The table below lists the lattice parameter a, width of the top valence band, c/a ratio and minimum direct gap of 7 crystals of the CdI2 type, all calculated with PBEsol in the unnamed plane-wave code.

\begin{tabular}{lrrrr}
\hline
crystal & a (Å) & top valence band width (eV) & c/a & minimum direct gap (eV) \\
\hline
HfO2 & 3.208 & 1.05 & 1.41 & 4.8 \\
MgBr2 & 3.767 & 1.47 & 1.61 & 4.3 \\
CdI2 & 4.153 & 1.54 & 1.58 & 2.6 \\
MgI2 & 4.060 & 1.70 & 1.62 & 3.7 \\
SnS2 & 3.626 & 2.13 & 1.54 & 1.6 \\
ZrS2 & 3.578 & 2.29 & 1.55 & 1.2 \\
HfS2 & 3.547 & 2.39 & 1.57 & 1.5 \\
\hline
\end{tabular}

Next, compare lattice parameter a and c/a ratio. In this table, a larger lattice parameter a usually goes along with a larger c/a ratio. Exceptions do occur, such as SnS2 compared with HfS2. With 3.626 Å against 3.547 Å, SnS2 has the larger lattice parameter a, but its c/a ratio (1.54) is smaller than that of HfS2 (1.57). The largest lattice parameter a belongs to CdI2, at 4.153 Å. At the other end sits HfO2, whose lattice parameter a of 3.208 Å is the smallest in the table.